### Calculated distance to the site's neighbours, change in volume per atom and maximum gap near the Fermi level of point defects in crystals that contain sulfur

Here you find 12 point defects in crystals that contain sulfur with their distance to the site's neighbours, change in volume per atom and maximum gap near the Fermi level, all calculated with r2SCAN using the unnamed code.

```
crystal,crystal structure,defect,mean distance to neighbours (Å),change in volume (%),max. gap near the Fermi level (eV)
Cu2SiS3,Cc,"B-doped, cell of 36 atoms",1.972,-2.1,1.8
CdCu2SnS4,I-42m,"N-doped, cell of 32 atoms",2.035,-2.7,0.3
Na3SbSeS3,R3m,"Ti-doped, cell of 32 atoms",2.299,-1.8,2.1
SnPbTeS,R3m,"Al-doped, cell of 28 atoms",2.389,-2.9,0.8
Cu2ZnSnS4,I-42m,12.5% Hf,2.411,-0.1,0.5
MgBe4Se4S,Imm2,"Br-doped, cell of 50 atoms",2.609,1.0,2.9
AlAgS2,P3m1,2.78% Te,2.620,1.4,1.9
Li2S,antifluorite,7.69% Cl,2.628,0.6,3.9
Hg3S2Cl2,I2_13,25% Se,2.781,-0.6,1.2
Mg6Se5S,C2/m,"Sb-doped, cell of 48 atoms",2.858,2.0,1.2
Mg3Pb4Se4S3,R3m,25% Sn,2.977,-1.0,0.4
NaBiS2,R-3m,"Cl-doped, cell of 28 atoms",3.004,2.0,1.7
```

The distance to the site's neighbours ranges from 1.972 Å for B-doped Cu2SiS3 up to 3.004 Å for Cl-doped NaBiS2. A larger distance to the site's neighbours tends to come with a larger change in volume per atom here, although the pattern is not strict. Compare Mg3Pb4Se4S3 with 25% Sn with Br-doped MgBe4Se4S: with distance to the site's neighbours values of 2.977 Å and 2.609 Å, the distance to the site's neighbours of Mg3Pb4Se4S3 with 25% Sn is larger. Its change in volume per atom, however, is smaller, at -1.0 % against 1.0 %. With distance to the site's neighbours values of 2.977 Å and 3.004 Å, Mg3Pb4Se4S3 with 25% Sn and Cl-doped NaBiS2 are hard to tell apart by distance to the site's neighbours. Their change in volume per atom separates them clearly, -1.0 % against 2.0 %. A mean distance to the site's neighbours of 2.139 Å holds for the 3 crystals that contain copper, and one of 2.685 Å for all others.